Calculated minimum direct gap and effective electron mass for crystals that contain bismuth

Below are 8 crystals that contain bismuth. We calculated their minimum direct gap and effective electron mass with LAK, using VASP 6.6.1. The crystal structures were relaxed beforehand with another method, r2SCAN+rVV10. Note the difference: the mean atomic mass is not computed. It is fixed by the formula.

```
crystal,minimum direct gap (eV),electron mass (mₑ),mean atomic mass (u)
Ca2TaBiO6 (Pmm2),2.424,2.2,56.6
Ba2TaBiO6 (Pmm2),2.816,1.4,76.1
TaSn2BiO6 (Pmm2),2.172,0.7,72.3
TaPb2BiO6 (Pmm2),1.914,0.5,90.0
CoBiS3 (C2/m),0.964,0.3,72.8
SnBiSbTe4 (R-3m),0.591,0.2,137.1
Sn3Bi6Te11Se (Cm),0.837,0.2,147.3
PbBi2Te4 (R-3m),0.972,0.2,162.2
```

Of all crystals in the table, Ba2TaBiO6 has the largest minimum direct gap (2.816 eV). SnBiSbTe4 has the smallest minimum direct gap (0.591 eV). Compare the minimum direct gap and effective electron mass columns. Mostly, where the minimum direct gap is larger, the effective electron mass is larger too.

The trend is not strict. For Ba2TaBiO6 the minimum direct gap is 2.816 eV, for Ca2TaBiO6 it is 2.424 eV. So Ba2TaBiO6 has the larger minimum direct gap. But the effective electron mass of Ba2TaBiO6 (1.4 mₑ) is smaller than that of Ca2TaBiO6 (2.2 mₑ). Split the table into two groups. The 4 crystals that contain oxygen have a mean minimum direct gap of 2.332 eV. The rest have a mean of 0.841 eV.